### Calculated transverse speed of sound, bulk modulus and longitudinal speed of sound for crystals that contain silver

This table covers 16 crystals that contain silver. Its columns give the transverse speed of sound, bulk modulus and longitudinal speed of sound. The numbers come from EAM calculations run in LAMMPS 22 Jul 2025.

```
crystal              transverse speed of sound (km/s)  bulk modulus (GPa)  longitudinal speed of sound (km/s)
Al3Cu3Ag (R3m)                                  2.237               97.05                                 4.8
AgMo3 (Fm-3m)                                   2.994              209.91                                 5.7
AgAuPt (C2/c)                                   1.523              178.09                                 3.6
CoCu5AgPt (Pmm2)                                1.846              118.79                                 3.9
FeAg3 (Cu3Au type)                              2.176              131.74                                 4.4
Al3Cu4Ag3 (P3m1)                                2.073              111.04                                 4.6
CoCu2Ag (R-3m)                                  1.929              123.96                                 4.3
CoCuAg (Imm2)                                   1.838              134.11                                 4.3
AgMo7 (Im-3m)                                   3.266              216.36                                 6.0
MgAg2 (cubic Laves)                             2.007               78.55                                 4.1
Al12Ag3Au (Im-3m)                               2.237               93.94                                 5.0
ZrAlAg (Imma)                                   2.278              119.97                                 5.0
AlAg (P-6m2)                                    2.019               92.74                                 4.4
Ti3Ag5 (Amm2)                                   2.007              113.91                                 4.4
Cu2AgAu (Pmm2)                                  1.649              132.73                                 3.8
Co5AgPd (P2_1/m)                                2.427              168.34                                 5.1
```

Which crystal has the highest longitudinal speed of sound? The answer is AgMo7, with 6.0 km/s. The lowest longitudinal speed of sound is found for AgAuPt, with 3.6 km/s. Now compare the transverse speed of sound with the longitudinal speed of sound. Crystals with a higher transverse speed of sound mostly have a higher longitudinal speed of sound as well. This is a tendency, not a strict rule. Take MgAg2 and CoCu2Ag as a counterexample. Their transverse speed of sound values are 2.007 km/s and 1.929 km/s. Their longitudinal speed of sound values are 4.1 km/s and 4.3 km/s. So MgAg2 has the higher transverse speed of sound, but its longitudinal speed of sound is lower.